**Table of density of states near the Fermi level and Fermi velocity for crystals of two elements**

Calculated density of states near the Fermi level and Fermi velocity are given here for 15 crystals of two elements. The method is r2SCAN, and the program is Quantum ESPRESSO. These calculations start from structures relaxed with LDA. No calculation enters the mean atomic mass. It is fixed by the composition.

| crystal | mean atomic mass (u) | DOS within 0.2 eV of the Fermi level (states/eV per atom) | mean Fermi velocity (×10⁵ m/s) |
|---|---|---|---|
| CrN (rock salt) | 33 | 0.53 | 2.6 |
| TaRu (CsCl type) | 141 | 1.39 | 3.5 |
| WN (wurtzite) | 99 | 0.62 | 4.2 |
| WS3 (ReO3 type) | 70 | 0.60 | 5.7 |
| AlRu (CsCl type) | 64 | 0.72 | 6.1 |
| WP (WC type) | 107 | 0.36 | 7.0 |
| WN (WC type) | 99 | 0.47 | 7.5 |
| TiN (rock salt) | 31 | 0.38 | 7.9 |
| WN (rock salt) | 99 | 0.65 | 8.0 |
| WN (NiAs type) | 99 | 0.39 | 8.3 |
| WMo (Cmmm) | 140 | 0.48 | 8.5 |
| ZrN (rock salt) | 53 | 0.31 | 10.8 |
| ZnAg3 (Cmmm) | 97 | 0.22 | 12.3 |
| Ag3Au (Cmmm) | 130 | 0.26 | 12.8 |
| BeAl (CsCl type) | 18 | 0.30 | 14.4 |

At 1.39 states/eV per atom, TaRu has the highest density of states near the Fermi level in the table. At the other end stands ZnAg3, with 0.22 states/eV per atom. The table shows a tendency. As the Fermi velocity grows, the density of states near the Fermi level mostly falls. Compare AlRu with CrN. The Fermi velocity of AlRu is higher: 6.1 ×10⁵ m/s against 2.6 ×10⁵ m/s. The density of states near the Fermi level of AlRu is higher: 0.72 states/eV per atom against 0.53 states/eV per atom.